## Results for point defects in crystals that contain titanium: outward shift of the neighbours and defect formation energy

Here are 13 point defects in crystals that contain titanium with their outward shift of the neighbours and defect formation energy, calculated with PBE using VASP 6.6.1.

| crystal | crystal structure | defect | mean outward shift of neighbours (Å) | defect formation energy (eV) |
|---|---|---|---|---|
| TiAl6W | P4/mmm | Ti-on-W antisite, cell of 32 atoms | -0.007 | -1.2 |
| Ti2TaNbRu4 | P4/mmm | Nb-on-Ru antisite, cell of 32 atoms | -0.005 | -0.1 |
| TiTa2NbAl12 | Pmmm | Nb-on-Al antisite (site 1 of 6), cell of 32 atoms | 0.020 | 0.8 |
| Ti4TaNbRu6 | I4mm | Ta-on-Ti antisite (site 3 of 4), cell of 24 atoms | 0.015 | 0.9 |
| HfTiS4 | Pc | Ti-on-Hf antisite, cell of 24 atoms | -0.060 | 1.0 |
| Ti3Se4 | P6_3/m | Ti vacancy, cell of 27 atoms | -0.014 | 2.4 |
| TiWN2 | Cm | W-on-Ti antisite (site 2 of 2), cell of 24 atoms | -0.011 | 2.5 |
| Ti2CN | Pmm2 | N vacancy, cell of 31 atoms | 0.092 | 2.6 |
| BaSr2Ti2SnO9 | P3m1 | Ti-on-Sr antisite (site 1 of 2), cell of 30 atoms | -0.010 | 2.7 |
| ZrTi2Pb3O9 | Pmm2 | Pb vacancy (site 1 of 2), cell of 29 atoms | 0.125 | 4.0 |
| TiMnO3 | R-3 | Mn-on-Ti antisite, cell of 40 atoms | -0.036 | 4.1 |
| TiO2 | P4_2/mnm | O vacancy, cell of 23 atoms | 0.329 | 4.5 |
| Zr3TiO8 | I-42m | O vacancy (4-fold site), cell of 23 atoms | -0.126 | 5.5 |

For these crystals, the defect formation energy does not follow the outward shift of the neighbours in any obvious way. In terms of outward shift of the neighbours, the range runs from -0.126 Å for the O vacancy in Zr3TiO8 up to 0.329 Å for the O vacancy in TiO2.

The defects are neutral, and their energies are for atoms exchanged with the pure elements.